## Computed band gap, mean nearest-neighbour distance, surface energy and density of states near the Fermi level for films with (11-20) faces

Calculation setup: PBE, code GPAW. The table gives band gap, mean nearest-neighbour distance, surface energy and density of states near the Fermi level for 16 films with (11-20) faces.

```
crystal          crystal structure    film  band gap (eV)  mean nearest-neighbour distance (Å)  surface energy (J/m²)  DOS within 0.2 eV of the Fermi level (states/eV per atom)
TaSiC2(11-20)               P6_3mc   8.1 Å            0.0                               1.9207                   1.81                                                      0.223
PdRuSi4(11-20)                R-3m   4.0 Å            0.0                               2.4239                   1.04                                                      0.313
BaSi2(11-20)             CdI2 type   8.2 Å            0.0                               2.7649                   0.45                                                      0.332
ZnCuSeS(11-20)                P3m1   3.8 Å            0.0                               2.2326                   0.32                                                      0.432
InHg(11-20)                   R-3m   9.3 Å            0.0                               3.0819                   0.25                                                      0.433
TaNbC2(11-20)                 R-3m   6.3 Å            0.0                               2.1330                   3.19                                                      0.433
Al(11-20)                      hcp  10.0 Å            0.0                               2.7702                   0.97                                                      0.456
MoC(11-20)                 WC type   8.7 Å            0.0                               2.1277                   3.35                                                      0.470
CaAlSi(11-20)                P-6m2   6.3 Å            0.0                               2.6765                   1.00                                                      0.528
NbN(11-20)                 WC type   7.4 Å            0.0                               2.1437                   2.85                                                      0.567
Ba2ScAsC(11-20)              P-6m2   6.3 Å            0.0                               2.7306                   0.29                                                      0.709
TiWC(11-20)                   P3m1   7.5 Å            0.0                               2.0670                   3.28                                                      0.811
TiMoC(11-20)                  P3m1   6.0 Å            0.0                               2.0501                   3.01                                                      0.903
Ti2GaAs3(11-20)              P-6m2   3.6 Å            0.0                               2.5519                   0.69                                                      1.033
Hf(11-20)                      hcp   4.8 Å            0.0                               2.9848                   1.81                                                      1.075
RuMo(11-20)                WC type   4.2 Å            0.0                               2.5396                   2.62                                                      1.384
```

The largest mean nearest-neighbour distance in the table belongs to InHg(11-20) (3.0819 Å), the smallest to TaSiC2(11-20) (1.9207 Å). In most cases, the crystal with the higher surface energy has the smaller mean nearest-neighbour distance. Compare Hf(11-20) with ZnCuSeS(11-20): surface energy 1.81 J/m² against 0.32 J/m², so Hf(11-20) has the higher surface energy. Its mean nearest-neighbour distance, 2.9848 Å, is still larger than the 2.2326 Å of ZnCuSeS(11-20). Another case of this kind concerns TaNbC2(11-20) and TaSiC2(11-20). Of the two, TaNbC2(11-20) has the higher surface energy, 3.19 J/m² as opposed to 1.81 J/m², whereas its mean nearest-neighbour distance is larger: 2.1330 Å against 1.9207 Å for TaSiC2(11-20).